Maximum zone-centre phonon frequencies without LO shift of crystals of space group Imm2

This memo covers 8 crystals of space group Imm2. Their maximum zone-centre phonon frequencies without LO shift come from r2SCAN calculations run in VASP and are given in the table that follows. The mean atomic mass in the table is not a calculated result. It follows directly from the formula.

```
crystal     max. phonon at Γ, no LO shift (cm⁻¹)  mean atomic mass (u)
Ga3SbAs2                                   261.9                 80.13
GaIn2N3                                    628.8                 56.90
GaIn2As2P                                  323.1                 80.03
In3AsPN                                    409.4                 77.39
AlIn2SbAs2                                 333.9                 88.04
Ga3AsP2                                    376.6                 57.67
Al2GaAsP2                                  440.2                 43.43
AgNO2                                     1320.8                 38.47
```

In most rows, a higher mean atomic mass is paired with a lower maximum zone-centre phonon frequency without LO shift. Treat this as a tendency, not a rule. A counterexample: GaIn2N3 (mean atomic mass 56.90 u, maximum zone-centre phonon frequency without LO shift 628.8 cm⁻¹) and Al2GaAsP2 (mean atomic mass 43.43 u, maximum zone-centre phonon frequency without LO shift 440.2 cm⁻¹). The mean atomic mass of GaIn2N3 is higher, yet its maximum zone-centre phonon frequency without LO shift is higher. The highest maximum zone-centre phonon frequency without LO shift in the table belongs to AgNO2, and the lowest maximum zone-centre phonon frequency without LO shift belongs to Ga3SbAs2. The mean maximum zone-centre phonon frequency without LO shift is 786.3 cm⁻¹ among the 3 crystals that contain nitrogen and 347.1 cm⁻¹ among those that do not.